For 15 crystals that contain lead, we calculated the mean nearest-neighbour distance and density with PBEsol in Quantum ESPRESSO 7.5, and the results are gathered in the table below. We should keep in mind that the mean atomic mass comes from the formula alone, not from the calculations.

```
crystal             mean nearest-neighbour distance (Å)  mean atomic mass (u)  density (g/cm³)
ZrAl2PbO6 (Imm2)                                  1.966                 44.84            7.079
BaAl2PbO6 (I-42m)                                 2.041                 49.45            7.343
CaNb2PbO6 (P4/mmm)                                2.156                 52.91            6.825
BaZr2PbO6 (Amm2)                                  2.174                 62.30            7.111
LaNi2PbS6 (Fm-3m)                                 2.432                 65.59            6.006
MgGePb2N4 (C2)                                    2.025                 70.92            7.748
Hf2SnPb3O9 (P4mm)                                 2.139                 82.75            9.816
MgPbTeSe (Pmm2)                                   2.802                109.52            6.264
HgSnPb3S5 (I4mm)                                  2.750                110.12            7.503
Ge2SnPb5C4 (P3m1)                                 2.400                112.33            8.750
ZnCu2PbTe4 (I-42m)                                2.609                113.76            6.555
SnPb4Se5 (I4/mmm)                                 3.011                134.24            7.993
KPbBi (Imma)                                      3.474                151.76            7.229
Pt6Si2Pb (P-62m)                                  2.491                159.32           16.719
HgPb3Te3Se (R3m)                                  2.925                160.50            6.612
```

The mean nearest-neighbour distance ranges from 1.966 Å for ZrAl2PbO6 up to 3.474 Å for KPbBi. Crystals with a higher mean atomic mass mostly have a larger mean nearest-neighbour distance as well, although this is a tendency rather than a strict rule.

Not every pair follows this. Although MgGePb2N4 has a higher mean atomic mass than CaNb2PbO6 (70.92 u against 52.91 u), its mean nearest-neighbour distance is smaller (2.025 Å against 2.156 Å). Pt6Si2Pb and MgPbTeSe form a further exception. The mean atomic mass of Pt6Si2Pb is higher (159.32 u against 109.52 u for MgPbTeSe), while the mean nearest-neighbour distance of Pt6Si2Pb is smaller, with 2.491 Å against 2.802 Å.